Crystals of three elements, with computed density of states near the Fermi level and net spin moment per atom

The following values of density of states near the Fermi level and net spin moment per atom were computed for 13 crystals of three elements. All calculations were performed with PBEsol in GPAW 26.7.0 with local orbitals.

| crystal | DOS within 0.2 eV of the Fermi level (states/eV per atom) | net moment per atom (μB) |
|---|---|---|
| Fe2CoGe (F-43m) | 0.474 | 1.2 |
| ZrGaCo2 (Heusler) | 0.503 | 0.2 |
| HfVO4 (Cmmm) | 0.588 | 0.2 |
| TiRuO4 (Cmmm) | 0.590 | 0.1 |
| LiFeAs (P4/nmm) | 0.606 | 0.1 |
| BiFeO3 (R3c) | 0.610 | 0.6 |
| CoRuSi2 (P2_1) | 0.637 | 0.2 |
| Fe3Cu3Sb2 (P-4m2) | 0.764 | 0.8 |
| FeBiI (Pmn2_1) | 0.790 | 0.6 |
| Fe2TeSe (Pmmn) | 1.020 | 0.8 |
| HfCo3C (Pm-3m) | 1.050 | 0.0 |
| TiCo3C (Pm-3m) | 1.148 | 0.0 |
| TiMoTe4 (P4/mmm) | 1.156 | 0.4 |

When the net spin moment per atom is compared with the density of states near the Fermi level, no consistent pattern is found for these crystals. The 3 crystals that contain titanium have a mean density of states near the Fermi level of 0.965 states/eV per atom, whereas the mean for the others is 0.704 states/eV per atom. At one end of the range lies TiMoTe4, whose density of states near the Fermi level of 1.156 states/eV per atom is the highest in the table. At the other end lies Fe2CoGe, with 0.474 states/eV per atom.